Each row is one of 10 crystals that contain sodium. The columns hold the longitudinal speed of sound, elastic constant C44 and elastic constant C11. We calculated them in UPET 0.3.1 with PET-OMAD-S.

```
crystal      structure  longitudinal speed of sound (km/s)  C44 (GPa)  C11 (GPa)
Na2Tl           P6/mmm                                 2.3       3.95       31.5
Na3BiSe4         I-43m                                 2.6       6.26       34.5
Na6CdI8          Fm-3m                                 2.5       7.38       29.9
NaLiTe          P4/nmm                                 3.5      14.77       48.4
NaNO3             R-3c                                 4.6      16.40       60.1
Na2InCuP2        P-4m2                                 4.2      21.12       89.0
NaGe3       Cu3Au type                                 3.8      21.34       76.1
Na2ZrWS4         P-6m2                                 4.7      32.71      129.8
NaAu2      cubic Laves                                 3.2      37.88      110.4
NaTaN2            R-3m                                 5.7      50.74      398.2
```

In most cases a higher elastic constant C44 goes with a higher elastic constant C11. Take Na6CdI8 and Na2Tl. The elastic constant C44 of Na6CdI8 is higher, 7.38 GPa against 3.95 GPa. But its elastic constant C11 is lower, 29.9 GPa against 31.5 GPa. The elastic constant C11 spans a range from 29.9 GPa for Na6CdI8 to 398.2 GPa for NaTaN2.